# Computed density of states near the Fermi level and work function of films with (11-20) faces

In SIESTA 5.4.2, we ran WC calculations on 10 films with (11-20) faces. The table holds the resulting density of states near the Fermi level and work function. Note the two steps: the structures were relaxed with PBE, and the properties were calculated afterwards with a different method.

| crystal | crystal structure | film | DOS within 0.2 eV of the Fermi level (states/eV per atom) | work function (eV) |
|---|---|---|---|---|
| TaCu(11-20) | R-3m | 7.0 Å | 0.8 | 3.42 |
| ScVC2(11-20) | R-3m | 7.7 Å | 0.4 | 3.63 |
| PdBi(11-20) | NiAs type | 4.3 Å | 0.6 | 3.74 |
| CoAg(11-20) | R-3m | 6.8 Å | 1.1 | 4.08 |
| WN(11-20) | WC type | 8.6 Å | 0.5 | 4.32 |
| SrAu2(11-20) | P6/mmm | 4.8 Å | 0.2 | 4.33 |
| GeSnC2(11-20) | R3m | 5.1 Å | 0.3 | 4.40 |
| Si5C3(11-20) | R3m | 6.4 Å | 0.2 | 4.68 |
| PtTe(11-20) | R-3m | 7.9 Å | 0.5 | 4.88 |
| Fe2TeSe(11-20) | P-6m2 | 6.0 Å | 1.0 | 5.04 |

Among the crystals in the table, 3 contain carbon. Their mean density of states near the Fermi level is 0.3 states/eV per atom, compared with 0.7 states/eV per atom for all others. The density of states near the Fermi level and the work function vary here without any evident relation to each other.